For 12 crystals of space group P-42_1m, we calculated mean nearest-neighbour distance and density with PET-OMat-S, using UPET. The results are given in the following table. Note on the table: the mean atomic mass follows from the formula and is not an output of the calculations.

| crystal | mean atomic mass (u) | mean nearest-neighbour distance (Å) | density (g/cm³) |
|---|---|---|---|
| MgZnF4 | 28 | 2.0279 | 3.89 |
| Ba2CoSi2O7 | 42 | 1.8473 | 4.40 |
| TiSnO4 | 38 | 1.9852 | 5.47 |
| NaSn5 | 103 | 2.9414 | 5.53 |
| SnSiO4 | 35 | 1.8466 | 5.72 |
| YAgTe2 | 113 | 2.9361 | 6.28 |
| Cu3Se2 | 70 | 2.4549 | 6.55 |
| WO3 | 58 | 1.9241 | 6.71 |
| Ag3Se2 | 96 | 2.6616 | 6.74 |
| TaVO4 | 49 | 1.9835 | 7.11 |
| NaPb5 | 176 | 3.1646 | 8.44 |
| Au3Se2 | 150 | 2.6270 | 10.67 |

The mean nearest-neighbour distance ranges from 1.8466 Å for SnSiO4 to 3.1646 Å for NaPb5. The mean nearest-neighbour distance and the mean atomic mass tend to rise together: a larger mean nearest-neighbour distance usually comes with a higher mean atomic mass. Against this trend, MgZnF4 has a larger mean nearest-neighbour distance than Ba2CoSi2O7 (2.0279 Å versus 1.8473 Å), and still the mean atomic mass of MgZnF4 is lower: 28 u against 42 u. The series Cu3Se2 2.4549 Å, Ag3Se2 2.6616 Å, Au3Se2 2.6270 Å replaces one element by the next one down the same group, and the mean nearest-neighbour distance does not change in a single direction.